### Density, volume per atom and degree of spin polarisation near the Fermi level for a set of crystals that contain iron

For this report I calculated the density, volume per atom and degree of spin polarisation near the Fermi level of 9 crystals that contain iron, using rev-vdW-DF2 in VASP 6.6.1, and the results are gathered in the table below. The mean atomic mass in the table is not a calculated result, as it follows directly from the chemical formula.

```
crystal,structure,mean atomic mass (u),density (g/cm³),volume per atom (Å³),degree of spin polarisation (%)
FeSe,rock salt,67.41,6.84,16.365,73.8
FeB,I4_1/amd,33.33,6.98,7.933,67.2
CdFeO2,P4/mmm,50.06,7.08,11.748,65.0
FeNi3,Cu3Au type,57.98,8.87,10.852,61.1
FeCo3,Cu3Au type,58.16,8.92,10.823,56.2
Fe2AsCl,P4mm,55.52,5.19,17.748,16.8
CrTl2Fe3Se4,P-4m2,94.42,7.94,19.741,9.4
Fe3CoTe4,P-4m2,92.11,7.19,21.270,3.2
CrFeSe2,P-4m2,66.45,5.90,18.690,2.5
```

The degree of spin polarisation near the Fermi level is highest for FeSe, at 73.8 %, and lowest for CrFeSe2, at 2.5 %. There is a general tendency for the volume per atom to be smaller where the degree of spin polarisation near the Fermi level is higher. FeSe goes against this. Its degree of spin polarisation near the Fermi level is higher than that of FeCo3 (73.8 % against 56.2 %), yet its volume per atom is larger (16.365 Å³ against 10.823 Å³).